Below are 17 crystals of space group P-43m with their mean nearest-neighbour distance and density, as calculated in UPET with PET-MAD-S 1.6+D3(BJ). The mean atomic mass column is taken from the formula rather than from the calculations.

```
crystal   mean atomic mass (u)  mean nearest-neighbour distance (Å)  density (g/cm³)
Ga3AlN4                   36.5                                1.908             5.50
ScAl3N4                   22.7                                1.928             3.34
MgZn3O4                   35.6                                1.962             5.06
Ga4P3N                    48.2                                2.153             4.58
Be4Te3Se                  62.2                                2.332             4.97
Al3GaP4                   34.3                                2.357             2.83
Li3NbS4                   30.2                                2.362             1.88
Zn4TeS3                   60.7                                2.381             4.72
Ga3InP4                   56.0                                2.383             4.38
NbAg3S4                   68.1                                2.407             4.16
ZnCd3S4                   66.4                                2.409             4.71
Zn4Te3S                   84.5                                2.473             5.49
Cd4Se3S                   89.8                                2.583             5.43
Hg4Se3S                  133.9                                2.609             7.84
ZnHg3Te4                 147.2                                2.709             7.42
In4Sb3As                 112.4                                2.721             5.71
Hg4Te3Se                 158.0                                2.747             7.84
```

Hg4Te3Se comes out with the largest mean nearest-neighbour distance, at 2.747 Å, while Ga3AlN4 has the smallest mean nearest-neighbour distance, at 1.908 Å. There is a rough trend that the mean nearest-neighbour distance is larger where the mean atomic mass is higher. Ga3AlN4 and Li3NbS4 go the other way. Although the mean atomic mass of Ga3AlN4 (36.5 u) is higher than that of Li3NbS4 (30.2 u), the mean nearest-neighbour distance of Ga3AlN4 (1.908 Å) is smaller than that of Li3NbS4 (2.362 Å).